The table below lists the density, effective hole mass and formation energy of 6 crystals that contain carbon, all calculated with r2SCAN+D4 in the unnamed code.

```
crystal,density (g/cm³),hole mass (mₑ),formation energy (eV/atom)
H8SeC13 (P2/c),1.71,4.52,0.01
HgH4C3NCl2 (P-1),3.54,1.37,-0.31
H3SeC4 (P2_1/c),2.22,2.39,0.10
H3Se2C4NO (P-1),2.74,0.52,-0.10
HgH4C3Br2N (P-1),4.05,1.21,-0.28
TeH8C13 (P2/c),1.91,2.27,0.04
```

The density and the effective hole mass broadly run against each other here: where the first is higher, the second is usually smaller. The trend breaks for HgH4C3NCl2 relative to H3Se2C4NO, where a higher density (3.54 g/cm³ rather than 2.74 g/cm³) comes with an effective hole mass that is larger, namely 1.37 mₑ rather than 0.52 mₑ. Averaged over the 3 entries that contain nitrogen, the density is 3.44 g/cm³, while the remaining crystals average 1.95 g/cm³.